**Crystals of space group Cm and their band gap, density and volume per atom**

Below you will find 10 crystals of space group Cm. Their band gap, density and volume per atom were computed with PBE in VASP.

```
crystal         band gap (eV)  density (g/cm³)  volume per atom (Å³)
BaMgBi2Sb2              0.000             6.67                  34.1
Ge2Sb2Te3S2             0.315             5.08                  30.4
Ga3In3Sb5N              0.000             5.59                  29.1
Si2Ge3Sn3               0.000             4.78                  27.4
ZnCdSnPb2Se5            0.387             6.79                  27.0
Ge6Sn3Te3Se2S4          0.384             5.23                  25.8
Ga7SbAs7P               0.000             5.01                  24.1
ScNb2AlO8               3.287             4.09                  13.0
Al3In4BN8               0.709             5.44                  12.6
GaAl3N4                 3.353             3.93                  10.9
```

If you compare pairs of crystals, the one with the larger volume per atom mostly has the smaller band gap. The tendency does not hold for Ge2Sb2Te3S2 and Ga7SbAs7P. The volume per atom of Ge2Sb2Te3S2 is 30.4 Å³ and that of Ga7SbAs7P is 24.1 Å³, but the band gap of Ge2Sb2Te3S2 (0.315 eV) is larger than that of Ga7SbAs7P (0.000 eV). Taking only the 3 crystals that contain aluminium, the mean band gap comes to 2.450 eV. The rest of the table gives 0.155 eV.